Table 1 lists the minimum optical phonon frequency and lattice parameter a of 8 crystals of the Cu3Au type, calculated at the revPBE level with SIESTA. The column of mean atomic masses follows from the composition alone and required no calculation.

| crystal | min. optical phonon at Γ (cm⁻¹) | a (Å) | mean atomic mass (u) |
|---|---|---|---|
| LiPd3 | 128.9 | 3.9118 | 81.55 |
| HfIr3 | 131.6 | 3.9815 | 188.79 |
| NbIr3 | 131.6 | 3.9331 | 167.39 |
| LuMg3 | 147.5 | 4.6415 | 61.97 |
| ZrIr3 | 136.5 | 3.9890 | 166.97 |
| MgPd3 | 121.4 | 4.0023 | 85.89 |
| Pd3Sn | 96.6 | 4.0770 | 109.49 |
| AuPd3 | 109.0 | 4.0267 | 129.06 |

At 147.5 cm⁻¹, the minimum optical phonon frequency of LuMg3 is the highest in the table. That of Pd3Sn, 96.6 cm⁻¹, is the lowest. In the present data, lattice parameter a and minimum optical phonon frequency vary largely independently of each other. The 4 crystals that contain palladium have a mean minimum optical phonon frequency of 114.0 cm⁻¹, compared with 136.8 cm⁻¹ for the rest.